Table: outward shift of the neighbours, maximum shift of a host atom and defect formation energy for point defects in crystals that contain lead

Below are 7 point defects in crystals that contain lead with their outward shift of the neighbours, maximum shift of a host atom and defect formation energy, as calculated in Quantum ESPRESSO with PBE+D3(BJ).

```
crystal    crystal structure                                               defect  mean outward shift of neighbours (Å)  max. shift of a host atom (Å)  defect formation energy (eV)
Pb2I3Br                 P3m1  Pb vacancy (next to 3 Br and 3 I), cell of 23 atoms                                −0.011                          0.225                           3.8
SnPbI2Br2                R3m           I vacancy (next to 3 Sn), cell of 23 atoms                                −0.234                          0.366                           2.7
Pb2I3Cl                 P3m1            I vacancy (site 4 of 6), cell of 35 atoms                                −0.275                          0.289                           2.7
PbI2                  P6_3mc            I vacancy (site 1 of 4), cell of 35 atoms                                −0.260                          0.268                           1.3
PbF4                  I4/mmm            F vacancy (2-fold site), cell of 24 atoms                                 0.148                          0.148                           0.4
PbBi4Te7               P-3m1    Pb-on-Bi antisite (site 1 of 2), cell of 36 atoms                                 0.043                          0.045                           0.3
CdPbI4                  P3m1                  Cd-on-Pb antisite, cell of 24 atoms                                −0.183                          0.186                           0.2
```

Of all crystals in the table, the I vacancy in SnPbI2Br2 has the largest maximum shift of a host atom (0.366 Å) and the Pb-on-Bi antisite in PbBi4Te7 the smallest maximum shift of a host atom (0.045 Å). On the whole, the outward shift of the neighbours and the maximum shift of a host atom move in opposite directions: a larger outward shift of the neighbours tends to come with a smaller maximum shift of a host atom. The trend breaks for the Pb vacancy in Pb2I3Br and the Cd-on-Pb antisite in CdPbI4. The Pb vacancy in Pb2I3Br has an outward shift of the neighbours of −0.011 Å and the Cd-on-Pb antisite in CdPbI4 one of −0.183 Å, yet the maximum shift of a host atom is 0.225 Å for the Pb vacancy in Pb2I3Br and 0.186 Å for the Cd-on-Pb antisite in CdPbI4, so larger for the Pb vacancy in Pb2I3Br. Defects are treated as neutral throughout, and their energies are for atoms exchanged with the pure elements.